Distance to the site's neighbours, substitution energy and change in volume per atom computed for a set of lead-doped crystals

For this entry we calculated the distance to the site's neighbours, substitution energy and change in volume per atom of 12 lead-doped crystals, using MACE-MPA-0 as implemented in MACE 0.3.16.

| crystal | crystal structure | defect | mean distance to neighbours (Å) | substitution energy (eV) | change in volume (%) |
|---|---|---|---|---|---|
| AlGaInAs3 | Pm | Pb-doped, cell of 24 atoms | 2.7487 | 1.49 | 3.3 |
| GaAlN2 | R3m | Pb-doped, cell of 28 atoms | 2.1914 | 3.68 | 3.7 |
| MoN | P6_3/mmc | Pb-doped, cell of 32 atoms | 2.4102 | 6.27 | 4.1 |
| InN | zinc blende | Pb-doped, cell of 32 atoms | 2.3048 | 1.55 | 1.2 |
| Al3Pt2 | P-3m1 | Pb-doped, cell of 45 atoms | 2.9486 | 2.58 | 1.6 |
| AlGaO3 | R-3 | Pb-doped, cell of 40 atoms | 2.2040 | 4.13 | 3.5 |
| La2Sb | I4/mmm | Pb-doped, cell of 30 atoms | 3.4324 | 1.27 | 0.7 |
| LaAlSi | I4_1md | Pb-doped, cell of 30 atoms | 2.6617 | 1.20 | 2.2 |
| ZrTiN2 | P4/mmm | Pb-doped, cell of 32 atoms | 2.4446 | 6.18 | 3.6 |
| AlIn2Sb3 | I-4m2 | Pb-doped, cell of 30 atoms | 2.9986 | 0.58 | 2.2 |
| GaAs | wurtzite | Pb-doped, cell of 48 atoms | 2.7160 | 1.32 | 1.4 |
| GaInSb2 | R3m | Pb-doped, cell of 32 atoms | 2.9340 | 0.72 | 0.9 |

The change in volume per atom and the substitution energy mostly rise together here, with a few crystals out of step. For Pb-doped LaAlSi and Pb-doped InN the rule breaks down. The change in volume per atom is 2.2 % for Pb-doped LaAlSi and 1.2 % for Pb-doped InN, while the substitution energy is 1.20 eV for Pb-doped LaAlSi and 1.55 eV for Pb-doped InN, so the substitution energy of Pb-doped LaAlSi is lower. Of all the entries, Pb-doped MoN has the highest substitution energy, at 6.27 eV, and Pb-doped AlIn2Sb3 has the lowest, at 0.58 eV. Averaged over the 4 crystals that contain nitrogen, the substitution energy is 4.42 eV, compared with 1.66 eV for the remaining ones. Defects are neutral throughout, and each energy is for atoms exchanged with the pure elements.